Density and mean nearest-neighbour distance of crystals that contain aluminium

For 8 crystals that contain aluminium, the density and mean nearest-neighbour distance were calculated with MACE-MPA-0. The calculations were run in MACE, and the results are collected in the table. The mean atomic mass column is obtained from the formula alone, not from the calculations.

```
crystal,structure,density (g/cm³),mean nearest-neighbour distance (Å),mean atomic mass (u)
CaAlCd,P-62m,4.1,2.9729,59.82
Al7Ga,Cmmm,3.2,2.8512,32.32
BaEuAl8,Cmmm,3.8,2.8046,50.51
YSc2AlN4,Pmmm,4.7,2.1915,32.73
AlGa2N3,C2/c,6.2,2.0747,34.74
Na2Al3AgO6,C2/c,4.5,2.0577,27.57
Li3AlGa2O6,P-31m,4.3,2.0183,23.60
ScAl4Ga2InO12,Pm,4.5,1.8726,29.96
```

Crystals with a higher mean atomic mass tend to have a larger mean nearest-neighbour distance as well. An exception is found for AlGa2N3 and Al7Ga: the mean atomic mass of AlGa2N3 is higher (34.74 u against 32.32 u), yet its mean nearest-neighbour distance is smaller (2.0747 Å against 2.8512 Å).